# Computed Fermi velocity and density of states near the Fermi level of crystals of two elements

This table gives calculated values of the Fermi velocity and density of states near the Fermi level for 17 crystals of two elements. The calculations used LDA and were carried out in VASP. Prior to these calculations, the structures were relaxed with r2SCAN. Of the quantities listed, the mean atomic mass alone is taken from the formula and not from the calculations.

| crystal | structure | mean atomic mass (u) | mean Fermi velocity (×10⁵ m/s) | DOS within 0.2 eV of the Fermi level (states/eV per atom) |
|---|---|---|---|---|
| Y2C | R-3m | 63.27 | 2.148 | 0.954 |
| GaFe | CsCl type | 62.78 | 2.524 | 1.294 |
| MnPd3 | Cu3Au type | 93.55 | 2.860 | 1.161 |
| CuO | P4_2/mmc | 39.77 | 2.937 | 0.565 |
| AuW | CsCl type | 190.41 | 3.664 | 1.322 |
| Zr2Cu | I4/mmm | 82.00 | 3.911 | 0.644 |
| Zr2Pd | I4/mmm | 96.29 | 4.047 | 0.726 |
| Ca2N | R-3m | 31.39 | 4.538 | 0.306 |
| PdTe | NiAs type | 117.01 | 5.730 | 0.525 |
| TaW | Cmme | 182.39 | 5.889 | 0.706 |
| ReW3 | Immm | 184.43 | 6.159 | 0.662 |
| WMo2 | I4/mmm | 125.25 | 7.066 | 0.575 |
| NbMo | CsCl type | 94.43 | 8.577 | 0.575 |
| AlCu | CsCl type | 45.26 | 9.083 | 0.324 |
| NaHg | R-3m | 111.79 | 9.398 | 0.431 |
| LiAg3 | I4/mmm | 82.64 | 10.670 | 0.293 |
| NaHg | CsCl type | 111.79 | 10.684 | 0.412 |

Crystals with a higher density of states near the Fermi level generally have a lower Fermi velocity, although the relation is not strict. One deviation concerns TaW and CuO. The density of states near the Fermi level is higher for TaW, at 0.706 states/eV per atom against 0.565 states/eV per atom, but the Fermi velocity of TaW, 5.889 ×10⁵ m/s, is higher than that of CuO, 2.937 ×10⁵ m/s. Of all the entries, AuW shows the highest density of states near the Fermi level (1.322 states/eV per atom), while LiAg3 shows the lowest density of states near the Fermi level (0.293 states/eV per atom). With densities of states near the Fermi level of 0.565 states/eV per atom and 0.575 states/eV per atom, CuO and NbMo are nearly alike in this respect. Their Fermi velocities, however, are 2.937 ×10⁵ m/s and 8.577 ×10⁵ m/s respectively.